**Crystals of three elements: calculated minimum direct gaps**

For 7 crystals of three elements, the minimum direct gaps were calculated with LAK using VASP, and the results are collected in the following table. The geometries were taken from an earlier relaxation with PBE+D3(BJ). The column for the mean atomic mass requires no calculation, as its values are determined by the chemical formula alone.

| crystal | structure | minimum direct gap (eV) | mean atomic mass (u) |
|---|---|---|---|
| ZrHfI8 | P2 | 2.230 | 128.5 |
| ZrHfF8 | P2 | 6.393 | 42.2 |
| HfPtSe4 | P2/m | 0.868 | 114.9 |
| Bi2TeSe2 | R-3m | 1.020 | 140.7 |
| ZrHfCl8 | P2 | 4.119 | 55.3 |
| TiSn4S10 | C2/m | 1.096 | 56.2 |
| ZrHfBr8 | P2 | 3.241 | 90.9 |

On the whole, the mean atomic mass runs against the minimum direct gap, with crystals of larger minimum direct gap mostly showing a lower mean atomic mass. The trend does not hold for every pair. For ZrHfI8 the minimum direct gap is 2.230 eV, larger than the 0.868 eV of HfPtSe4, but the mean atomic mass of ZrHfI8 is 128.5 u, which is higher than the 114.9 u found for HfPtSe4. For the 4 crystals that contain zirconium, the minimum direct gap averages 3.996 eV. The remaining entries average 0.995 eV. For ZrHfF8 6.393 eV, ZrHfCl8 4.119 eV, ZrHfBr8 3.241 eV, ZrHfI8 2.230 eV, each step down the group of the varying element lowers the minimum direct gap.